## Computed shear modulus and bulk modulus for crystals of four elements

What the table holds is the shear modulus and bulk modulus of 18 crystals of four elements, and every value comes from a PET-OMat-S calculation run in UPET 0.3.1.

| crystal | shear modulus (GPa) | bulk modulus (GPa) |
|---|---|---|
| Cs4SnPb3I12 (Pm) | 4 | 9.19 |
| SiGeSn2S8 (C2) | 13 | 14.98 |
| Pb4TeSe2S (Pmmm) | 22 | 44.43 |
| Al2Ga2Sb3P (Cmm2) | 31 | 51.77 |
| AlCdAsSe (R3m) | 26 | 53.91 |
| Ti2FeSeS3 (Cm) | 64 | 60.84 |
| Al2Ga2AsP3 (Pmm2) | 46 | 74.37 |
| CuAg4PdSn2 (Pm) | 20 | 87.38 |
| In2CoNiCu2 (P-6m2) | 14 | 117.53 |
| TaNb3Bi2As2 (Cm) | 63 | 131.32 |
| Pd7PtSi4Ge4 (Pm) | 45 | 134.59 |
| ZrTiNb2Si8 (C222) | 115 | 150.97 |
| Ta2NbSi3Ge3 (C2) | 110 | 165.32 |
| TiNbAl2Rh4 (Pmm2) | 67 | 175.42 |
| HfCoNiSi2 (C2) | 79 | 178.56 |
| CoNiPd2Pt2 (P4mm) | 75 | 182.09 |
| Sc3Al2InN6 (Cm) | 128 | 193.99 |
| WMoSiC (Pmm2) | 98 | 241.62 |

If we look down the shear modulus column, Sc3Al2InN6 has the highest shear modulus, 128 GPa, while Cs4SnPb3I12 has the lowest shear modulus, 4 GPa. There's a trend here: go to a higher shear modulus and the bulk modulus tends to be higher too. Take Al2Ga2Sb3P and In2CoNiCu2, though. The shear modulus of Al2Ga2Sb3P is higher, 31 GPa to 14 GPa, but its bulk modulus, at 51.77 GPa, is lower than the 117.53 GPa of In2CoNiCu2.

Some of these crystals exist only on paper, and calculations of this kind cannot tell whether all of them can be made.